Calculated maximum atomic spin moment and density of states near the Fermi level of point defects in crystals that contain cobalt

Calculations with VASP 6.6.1 at the LAK level have now been completed for 10 point defects in crystals that contain cobalt, and the table gives their maximum atomic spin moment and density of states near the Fermi level. The crystal structures used here had been relaxed beforehand with PBE.

```
crystal,crystal structure,defect,max. spin moment of an atom (μB),DOS within 0.4 eV of the Fermi level (states/eV per atom)
FeCo,CsCl type,25% Ru,3.2,0.240
Al4CoRhRu2,P4/mmm,25% Mo,1.8,0.324
Al2CoNi,Imm2,"Co vacancy (site 1 of 3), cell of 23 atoms",1.2,0.350
Mn2CoSi,F-43m,"Mn vacancy (next to 4 Mn and 4 Si), cell of 31 atoms",3.6,0.523
Co,fcc,3.7% Ru,2.0,0.624
Zr2FeCo3,R-3m,25% Na,2.8,0.692
Co3Ir,P6_3/mmc,"Pd-doped, cell of 24 atoms",2.1,0.721
TaNbCo4,F-43m,"Ta vacancy, cell of 23 atoms",2.0,0.865
Co2Ni9Pt,P4/mmm,11.1% Cu,2.1,0.896
TiNbCo4,F-43m,"W-doped, cell of 24 atoms",1.7,1.010
```

The highest density of states near the Fermi level in the table belongs to W-doped TiNbCo4, at 1.010 states/eV per atom, and the lowest to FeCo with 25% Ru, at 0.240 states/eV per atom. Across these crystals, density of states near the Fermi level does not follow maximum atomic spin moment in any obvious way.